## Calculated Debye temperature and shear modulus of crystals of three elements

The table covers 11 crystals of three elements. Their Debye temperature and shear modulus were obtained from calculations with PET-OMat-S in UPET 0.3.1.

```
crystal           structure  elastic Debye temperature (K)  shear modulus (GPa)
TiCr4C5                R-3m                          845.9                  167
ZrRu3C                Pm-3m                          560.4                  163
NbCo2Ru              P4/mmm                          478.6                  114
Ni2Cu2Rh             I4/mmm                          377.7                   64
Ta3VSi4                Pmmm                          332.5                   58
Si7Ge4Sn3                Cm                          361.7                   42
Mg2PtSn            P6_3/mmc                          261.6                   34
PtSnO2                 R-3m                          200.3                   20
Sn2Bi2Se5                Cm                          168.4                   16
CsCdBr3    cubic perovskite                          161.1                   11
Ag3AuCl4             I4/mmm                          107.9                    5
```

In the table, Ag3AuCl4 has the lowest shear modulus, 5 GPa, and TiCr4C5 the highest, 167 GPa. Crystals with a higher Debye temperature tend to have a higher shear modulus as well.

The trend does not hold for Si7Ge4Sn3 compared with Ta3VSi4. With a Debye temperature of 361.7 K against 332.5 K, Si7Ge4Sn3 still has the lower shear modulus, 42 GPa against 58 GPa. Averaged over the 4 crystals that contain tin, the shear modulus is 28 GPa, against 83 GPa for the rest.